**Densities of states near the Fermi level in crystals that contain silicon**

The following table contains calculated densities of states near the Fermi level for 8 crystals that contain silicon. The calculations used PW91 as implemented in SIESTA 5.4.2. Structural relaxation preceded these calculations and was performed with PBEsol. The mean atomic mass is not a result of the calculations. It follows from the chemical formula. Whether each of these crystals can be prepared is not determined by such calculations. Some are known only as theoretical structures.

| crystal | structure | DOS within 0.2 eV of the Fermi level (states/eV per atom) | mean atomic mass (u) |
|---|---|---|---|
| Si5C3 | Amm2 | 0.22 | 22 |
| Ti3WSi4 | Pm | 0.56 | 55 |
| HfTiSi2 | Pmc2_1 | 0.27 | 71 |
| ZrNbSiGe | Pmmm | 0.49 | 71 |
| ZrHfSiGe | Pmm2 | 0.39 | 93 |
| ZrTaSiGe | Pmm2 | 0.41 | 93 |
| NiPtIr2Si4 | Pm | 0.19 | 94 |
| PtWSi | half-Heusler | 1.15 | 136 |

For these crystals, the density of states near the Fermi level and the mean atomic mass appear unrelated.